## Crystals of four elements and their minimum direct gaps

The following table gathers calculated minimum direct gaps for 11 crystals of four elements. The calculations were performed in GPAW 26.7.0 at the PBEsol level. The crystal structures had previously been relaxed with LDA. It should be borne in mind that the mean atomic mass follows from the formula rather than from the calculations.

| crystal | structure | minimum direct gap (eV) | mean atomic mass (u) |
|---|---|---|---|
| SrZr2PbO6 | Pmm2 | 3.457 | 57 |
| Ca2TiSnO6 | I4/m | 3.382 | 34 |
| Ba4Zr3HfO12 | Im-3m | 3.311 | 60 |
| Li2TaNbO6 | R-3 | 3.023 | 38 |
| ZrTiPb2O6 | P4/mmm | 1.598 | 65 |
| Sc2AlIn3N6 | P31m | 1.550 | 45 |
| YScGaN3 | Imm2 | 1.537 | 41 |
| ZnCdSeS | P3m1 | 1.177 | 72 |
| MgZn3Pb2Se6 | P31m | 0.643 | 92 |
| InCuPI | R3m | 0.562 | 84 |
| Ga3SbAsP | Imm2 | 0.464 | 73 |

At 3.457 eV, the minimum direct gap of SrZr2PbO6 is the largest in the table, whereas that of Ga3SbAsP, at 0.464 eV, is the smallest. There is a general tendency for the mean atomic mass to be lower in those crystals whose minimum direct gap is larger. Compare SrZr2PbO6 with Li2TaNbO6: the minimum direct gap is larger for SrZr2PbO6 (3.457 eV, against 3.023 eV), whereas the mean atomic mass is higher (57 u, against 38 u). Averaged over the 5 crystals that contain oxygen, the minimum direct gap is 2.954 eV, compared with 0.989 eV for the others.